Computed distance to the site's neighbours, substitution energy and maximum gap near the Fermi level of point defects in crystals that contain sulfur

For 20 point defects in crystals that contain sulfur, the distance to the site's neighbours, substitution energy and maximum gap near the Fermi level were calculated with PBEsol in the unnamed plane-wave code. The results are given below.

\begin{tabular}{lrrrrr}
\hline
crystal & crystal structure & defect & mean distance to neighbours (Å) & substitution energy (eV) & max. gap near the Fermi level (eV) \\
\hline
Sr2MgB2S6 & C2/m & P-doped, cell of 33 atoms & 1.827 & 2.31 & 0.55 \\
BeAg2SiS4 & I-4 & B-doped, cell of 40 atoms & 1.937 & 1.66 & 2.20 \\
AgCSN & Pnnm & Te-doped, cell of 32 atoms & 2.031 & 0.79 & 1.96 \\
CdAg2SiS4 & Pmn2\_1 & Cl-doped, cell of 32 atoms & 2.128 & 1.12 & 0.89 \\
InAg2BiS4 & Pmn2\_1 & Si-doped, cell of 32 atoms & 2.139 & -0.05 & 0.90 \\
ZnS & P6\_3mc & Be-doped, cell of 32 atoms & 2.155 & -0.34 & 2.26 \\
Zn3HgS4 & P-4m2 & Cu-doped, +1.2\% biaxial strain in the (001) plane, cell of 32 atoms & 2.279 & 0.33 & 1.10 \\
SnS2 & I4\_1/amd & Fe-doped, cell of 24 atoms & 2.297 & 0.70 & 0.36 \\
SrCu2S2 & I4/mmm & P-doped, cell of 25 atoms & 2.298 & 1.37 & 0.67 \\
ZnCdSeS & R3m & Al-doped, cell of 32 atoms & 2.348 & 0.42 & 0.39 \\
InAgS2 & Fdd2 & Zn-doped, −1\% biaxial strain in the (110) plane, cell of 32 atoms & 2.358 & -0.29 & 0.20 \\
Ga2S3 & P6\_1 & Se-doped, cell of 30 atoms & 2.430 & 0.27 & 1.71 \\
Ga2Ag2TeS3 & C2 & Ge-doped, cell of 32 atoms & 2.479 & 1.58 & 0.32 \\
ZnCu2SiS4 & Pmn2\_1 & Cd-doped, cell of 32 atoms & 2.500 & 0.40 & 1.28 \\
BaZnSO & Cmcm & La-doped, cell of 32 atoms & 2.519 & 0.56 & 2.03 \\
Cu2SiS3 & Cc & Bi-doped, cell of 36 atoms & 2.636 & 1.92 & 1.13 \\
Cd4Te3S & Pmm2 & Al-doped, cell of 32 atoms & 2.646 & 0.53 & 0.55 \\
In2S3 & R-3c & Y-doped, cell of 30 atoms & 2.700 & -3.54 & 0.68 \\
KLuS2 & C2/m & Bi-doped, −1.5\% biaxial strain in the (10-10) plane, cell of 36 atoms & 3.002 & 4.69 & 0.89 \\
SrS & rock salt & Se-doped, cell of 54 atoms & 3.038 & 0.33 & 2.28 \\
\hline
\end{tabular}

Bi-doped KLuS2 shows the highest substitution energy in the table (4.69 eV). The lowest substitution energy belongs to Y-doped In2S3 (−3.54 eV). In this set, the substitution energy does not follow the distance to the site's neighbours in any clear way. The 3 crystals that contain indium have a mean substitution energy of −1.29 eV, against 1.10 eV for the others. A close match in distance to the site's neighbours (3.002 Å for Bi-doped KLuS2, 3.038 Å for Se-doped SrS) does not carry over to substitution energy, which is 4.69 eV for Bi-doped KLuS2 and 0.33 eV for Se-doped SrS.

Defect energies are given for neutral defects, with atoms exchanged with the pure elements.